## Calculated electron affinity and surface energy for films with (010) faces that contain sulfur

For 8 films with (010) faces that contain sulfur, the electron affinity and surface energy were calculated with PBEsol, using Quantum ESPRESSO 7.5. The results are collected in the table that follows.

```
crystal         crystal structure    film  electron affinity (eV)  surface energy (J/m²)
BaS2(010)                    C2/c   7.0 Å                   2.220                  0.667
AlGa2InS6(010)                 Cm   3.7 Å                   4.264                  0.427
Na2SO4(010)                  Fddd   9.8 Å                   2.120                  0.407
Zn2SeS(010)                Pmc2_1  20.2 Å                   4.024                  0.398
Ge2TeS(010)                    Cm  13.9 Å                   4.132                  0.352
As2Te2S(010)                   Cm   5.9 Å                   4.426                  0.337
Hg3SeS2(010)                   Cm  19.0 Å                   5.260                  0.203
Hg2SeS(010)                    Cm   8.5 Å                   4.669                  0.166
```

Crystals with a larger electron affinity tend, on the whole, to have a lower surface energy. The trend fails for AlGa2InS6(010) against Zn2SeS(010): AlGa2InS6(010) leads in electron affinity (4.264 eV against 4.024 eV), but its surface energy is higher (0.427 J/m² against 0.398 J/m²).

Among these crystals, Hg3SeS2(010) has the largest electron affinity, at 5.260 eV, and Na2SO4(010) the smallest, at 2.120 eV. Those 3 crystals that contain selenium average 4.651 eV in electron affinity, while the remaining ones average 3.432 eV.